### Crystals of space group P3m1 that contain selenium: formation energy and mean nearest-neighbour distance

For 9 crystals of space group P3m1 that contain selenium I have computed the formation energy and mean nearest-neighbour distance with rev-vdW-DF2, using VASP. The results are collected in the table below. The mean atomic mass in the table is not a result of the calculations. It follows directly from the chemical formula.

```
crystal	formation energy (eV/atom)	mean atomic mass (u)	mean nearest-neighbour distance (Å)
Zr2Te2SeS	-1.21	91.45	2.7201
ZrHfWSe6	-0.95	103.04	2.6405
Nb3MoSe6S2	-0.89	76.05	2.5480
Zr2WSnSe8	-0.79	93.06	2.6694
Ti3MoTe4Se4	-0.71	88.82	2.6511
GaInSe2	-0.50	85.62	2.5823
Pt4Te3Se5	-0.35	129.83	2.6081
Ge2Sn3Se5S5	-0.30	70.44	2.6049
W2Sn2Te7Se	-0.02	131.44	2.9302
```

No crystal in the table exceeds W2Sn2Te7Se in mean nearest-neighbour distance (2.9302 Å), and none falls below Nb3MoSe6S2 (2.5480 Å). There is a tendency, though not a strict one, for the mean atomic mass to increase with the mean nearest-neighbour distance. I note an exception in Zr2Te2SeS and Pt4Te3Se5. Although Zr2Te2SeS has a larger mean nearest-neighbour distance (2.7201 Å) than Pt4Te3Se5 (2.6081 Å), its mean atomic mass of 91.45 u is lower than the 129.83 u found for Pt4Te3Se5. With a mean nearest-neighbour distance of 2.6081 Å, Pt4Te3Se5 is very close to Ge2Sn3Se5S5 at 2.6049 Å. The mean atomic mass, on the other hand, is 129.83 u for Pt4Te3Se5 and 70.44 u for Ge2Sn3Se5S5.